The elastic constant C12, elastic constant C44 and minimum optical phonon frequency of crystals of four elements

This step of the workflow collects the elastic constant C12, elastic constant C44 and minimum optical phonon frequency of 13 crystals of four elements, each calculated with SevenNet-0+D3(BJ) using SevenNet 0.13.0.

```
crystal,C12 (GPa),C44 (GPa),min. optical phonon at Γ (cm⁻¹)
Ba2TaAlO6 (P4/mmm),100,113,99.45
LaYAl2O6 (P-3m1),132,108,98.70
AlGaIn2O6 (R-3),148,67,93.18
MgZnRh4O8 (F-43m),158,31,87.11
Y2GaInO6 (P-6m2),128,73,64.83
InCdAsTe (R3m),33,10,33.52
Y4HfGe3O14 (R-3m),128,105,32.39
SrLi3AlTe4 (P-43m),18,9,29.27
Ba3ZrPb2O9 (P-3m1),69,73,-80.61
NaCeTi2O6 (Fm-3m),108,79,-201.06
ZrAl2PbO6 (P4/mmm),170,107,-220.52
Al2GaInO6 (P-6m2),259,68,-223.19
NaTi2BiO6 (Fm-3m),109,71,-241.84
```

The highest minimum optical phonon frequency in the table belongs to Ba2TaAlO6 (99.45 cm⁻¹), and the lowest to NaTi2BiO6 (−241.84 cm⁻¹). In this table, the elastic constant C44 and the minimum optical phonon frequency show no clear relation to each other. A similar elastic constant C44 does not mean a similar minimum optical phonon frequency here. The elastic constant C44 is 67 GPa for AlGaIn2O6 and 68 GPa for Al2GaInO6, while the minimum optical phonon frequency is 93.18 cm⁻¹ and −223.19 cm⁻¹. Among the crystals, 3 contain yttrium. Their mean minimum optical phonon frequency is 65.31 cm⁻¹, compared with −62.47 cm⁻¹ for the remaining ones.

By convention, the phonon frequencies in this table are given as negative when they are imaginary. A structure with such a frequency is not stable in its present form. The calculations describe the crystals as given, but they do not establish that all of them can be made. Some have so far existed only on paper.